Calculated density, band gap and mean nearest-neighbour distance of crystals that contain oxygen

Listed here are the density, band gap and mean nearest-neighbour distance of 9 crystals that contain oxygen, as obtained from WC calculations run in SIESTA 5.4.2. Mind that the mean atomic mass is not calculated here. It is fixed by the chemical formula.

```
crystal           density (g/cm³)  band gap (eV)  mean nearest-neighbour distance (Å)  mean atomic mass (u)
SiO2 (P3_121)                2.71           5.87                                1.628                  20.0
ZnSO4 (F-43m)                2.22           4.49                                1.558                  26.9
HfSiO4 (P-3m1)               3.32           4.43                                1.745                  45.1
ZrHfO4 (I4_1/a)              8.36           4.15                                2.062                  55.6
HfTiO4 (I4_1/a)              7.65           3.16                                1.896                  48.4
PbCO3 (Pnma)                 6.66           3.09                                1.567                  53.4
ZrHf2TiO8 (Immm)             7.20           2.54                                2.014                  52.0
BaTi2PbO6 (Amm2)             7.06           1.72                                2.057                  53.6
TiFe2BiO6 (R3)               6.65           0.00                                1.985                  46.5
```

No crystal in the table exceeds the density of ZrHfO4, which is 8.36 g/cm³, and none falls below that of ZnSO4, which is 2.22 g/cm³. If one sorts the crystals by density, the mean atomic mass mostly increases along with it: a higher density tends to come with a higher mean atomic mass. Compare HfTiO4 with PbCO3. The density of HfTiO4 is higher (7.65 g/cm³ against 6.66 g/cm³), while its mean atomic mass is lower (48.4 u against 53.4 u), contrary to the tendency. Why is PbCO3 less dense than HfTiO4 when its atoms are heavier? Density is the mean atomic mass divided by the volume per atom, and the volume per atom of PbCO3 is 13.3 Å³, compared with 10.5 Å³ for HfTiO4. The larger volume more than makes up for the greater mass. The mean density is 7.14 g/cm³ for the 4 crystals that contain titanium and 4.65 g/cm³ for all others.